The band gaps of crystals that contain tungsten, as calculated

For 9 crystals that contain tungsten, I calculated the band gaps with HSE06 in the unnamed plane-wave code, and the results are in the table below. Before these calculations, I relaxed the structures with r2SCAN+rVV10. Keep in mind that the mean atomic mass comes from the formula, not from the calculations.

| crystal | mean atomic mass (u) | band gap (eV) |
|---|---|---|
| WMoSe6 (Amm2) | 94.2 | 0.000 |
| WMoSe4 (P3m1) | 99.3 | 0.000 |
| WSe3 (Cmcm) | 105.2 | 0.000 |
| Re2WTe2Se2S2 (P3m1) | 114.8 | 0.000 |
| W4TeSe7 (Cm) | 118.0 | 1.439 |
| W4Te5S3 (Cm) | 122.5 | 1.205 |
| WMoTe4 (Cmm2) | 131.7 | 1.387 |
| W3Te5S (Cm) | 135.7 | 1.280 |
| W2Te3Se (Cm) | 138.2 | 1.260 |

A mean band gap of 1.095 eV holds for the 6 crystals that contain tellurium, compared with 0.000 eV for the others. On the whole, the mean atomic mass rises with the band gap in this table. W4TeSe7 and W2Te3Se go the other way. The band gap is 1.439 eV for W4TeSe7 and 1.260 eV for W2Te3Se, so larger for W4TeSe7, but the mean atomic mass of W4TeSe7 is lower, 118.0 u against 138.2 u.